The table below lists the band gaps of 10 crystals of space group R3m, calculated with r2SCAN in VASP. All calculations were performed on structures that had been relaxed beforehand with PBEsol. The mean atomic mass is obtained from the composition and does not depend on the calculations.

| crystal | mean atomic mass (u) | band gap (eV) |
|---|---|---|
| Al2O3 | 20.39 | 5.0 |
| Al7GaP8 | 31.65 | 1.8 |
| Zn4CdS5 | 53.42 | 2.2 |
| Zn3CdSeS3 | 60.46 | 2.1 |
| Al6GaSb2As5 | 60.70 | 0.5 |
| Si3Ge4Sn2C | 62.42 | 0.0 |
| TiSn3TeSe3S4 | 74.73 | 0.0 |
| GeSn | 95.67 | 0.0 |
| HfTaCN | 96.36 | 0.0 |
| CoNi2Pt2 | 113.30 | 0.0 |

Among the crystals in the table, 3 contain aluminium. Their mean band gap is 2.4 eV, while that of the rest is 0.6 eV. Crystals with a larger band gap tend to have a lower mean atomic mass, although the relation is not strict. One departure from the trend concerns Zn4CdS5 and Al7GaP8. With a band gap of 2.2 eV, Zn4CdS5 lies above Al7GaP8 at 1.8 eV, but its mean atomic mass, 53.42 u, is higher than that of Al7GaP8, 31.65 u.